The following table gives calculated values for the change in volume per atom, distance to the site's neighbours and maximum gap near the Fermi level of 9 point defects in crystals that contain zirconium. The calculations were carried out in Quantum ESPRESSO with PBE.

```
crystal    crystal structure                      defect  change in volume (%)  mean distance to neighbours (Å)  max. gap near the Fermi level (eV)
ZrTiO4                 I-4m2   Y-doped, cell of 30 atoms                   2.1                             2.23                                2.34
Ba2ZrPbO6             P4/mmm   F-doped, cell of 40 atoms                   1.7                             2.22                                0.97
ZrHfSi2O8                I-4  Ge-doped, cell of 24 atoms                   1.7                             1.77                                4.23
ZrHfO4                 P-4m2   F-doped, cell of 24 atoms                   0.6                             2.14                                4.26
SrZrO3                  Imma  Hf-doped, cell of 30 atoms                  -0.2                             2.10                                3.65
ZrO2                P4_2/nmc                      25% Ta                  -0.5                             1.98                                3.75
Zr3HfO8                P-42m  Nb-doped, cell of 24 atoms                  -1.0                             2.02                                3.13
ZrSiO4                I4_1/a  Ta-doped, cell of 24 atoms                  -1.3                             2.19                                3.42
ZrHfGe2O8                I-4  Si-doped, cell of 24 atoms                  -1.5                             1.68                                3.97
```

There is a general tendency for the distance to the site's neighbours to be smaller where the maximum gap near the Fermi level is larger. The trend does not hold for F-doped ZrHfO4 and ZrO2 with 25% Ta. Although the maximum gap near the Fermi level of F-doped ZrHfO4 is larger (4.26 eV compared with 3.75 eV), its distance to the site's neighbours of 2.14 Å is larger than the 1.98 Å of ZrO2 with 25% Ta. Among these crystals, the maximum gap near the Fermi level is largest for F-doped ZrHfO4 and smallest for F-doped Ba2ZrPbO6, with values of 4.26 eV and 0.97 eV respectively. Of the crystals in the table, 4 contain hafnium. Their mean maximum gap near the Fermi level is 3.90 eV, whereas the remaining crystals have a mean of 2.83 eV. Although Ge-doped ZrHfSi2O8 and F-doped ZrHfO4 have almost equal maximum gap near the Fermi level, 4.23 eV and 4.26 eV, their values of distance to the site's neighbours are clearly different, 1.77 Å and 2.14 Å.